Calculations with PET-OMat-S in UPET 0.3.1 gave the elastic constant C44, density and mean nearest-neighbour distance for 10 crystals of space group P4mm that contain palladium, which are tabulated below.

```
crystal      C44 (GPa)  density (g/cm³)  mean nearest-neighbour distance (Å)
Ba2Pd4Si3P       54.41             6.70                                2.701
Ba2Pd4As3P       21.73             7.10                                2.710
Ba2Pd4Sb3P       23.51             7.29                                2.807
MnAlNiPd         91.47             7.62                                2.540
AlGaNiPd         68.84             8.05                                2.551
Ba2Pd4Bi3P       22.12             8.58                                2.842
NiPd3PtSi5       11.93             8.60                                2.593
Fe3CoNiPd        88.71             8.78                                2.488
MnFe2Ni7Pd2     121.30             9.13                                2.520
Cd3CoAgPd3       42.84            10.00                                2.781
```

A higher elastic constant C44 was, as a rule, accompanied by a smaller mean nearest-neighbour distance. One deviation concerned Ba2Pd4Sb3P and NiPd3PtSi5. Although Ba2Pd4Sb3P had the higher elastic constant C44, with 23.51 GPa against 11.93 GPa, its mean nearest-neighbour distance (2.807 Å) was larger than that of NiPd3PtSi5 (2.593 Å). The 5 crystals that contain nickel had a mean elastic constant C44 of 76.45 GPa, compared with 32.92 GPa for the others. Calculations of this kind did not establish whether all of these crystals can be made, and some exist only on paper.